### Table of mean nearest-neighbour distance and density of states near the Fermi level: crystals that contain molybdenum

This table holds calculated mean nearest-neighbour distance and density of states near the Fermi level for 9 crystals that contain molybdenum. The calculations were done in VASP 6.6.1 at the PBEsol level. The mean atomic mass in the table is not a result of the calculations. It follows directly from the formula.

| crystal | structure | mean atomic mass (u) | mean nearest-neighbour distance (Å) | DOS within 0.2 eV of the Fermi level (states/eV per atom) |
|---|---|---|---|---|
| Nb2WMo2 | R-3m | 112 | 2.7351 | 0.527 |
| WMo2 | P-3m1 | 125 | 2.6871 | 0.810 |
| AgMo | Cmmm | 102 | 2.6313 | 0.671 |
| WMo4As4P | Cm | 90 | 2.4881 | 0.442 |
| SrCaMo2O6 | P4/mmm | 42 | 2.1237 | 0.339 |
| K2TiMoO6 | P4/mmm | 32 | 2.0782 | 0.093 |
| NaMoO3 | R-3c | 33 | 2.0585 | 0.215 |
| MgMoO3 | Cmcm | 34 | 2.0383 | 0.593 |
| NbMoO4 | Cmmm | 42 | 1.9902 | 0.582 |

The density of states near the Fermi level ranges from 0.093 states/eV per atom for K2TiMoO6 to 0.810 states/eV per atom for WMo2. On the whole, a higher mean atomic mass goes together with a higher density of states near the Fermi level in this table. Compare WMo4As4P with MgMoO3. The mean atomic mass of WMo4As4P is higher (90 u against 34 u), while its density of states near the Fermi level is lower (0.442 states/eV per atom against 0.593 states/eV per atom), contrary to the tendency. Averaged over the 5 crystals that contain oxygen, the density of states near the Fermi level is 0.364 states/eV per atom. The remaining crystals give a mean of 0.613 states/eV per atom.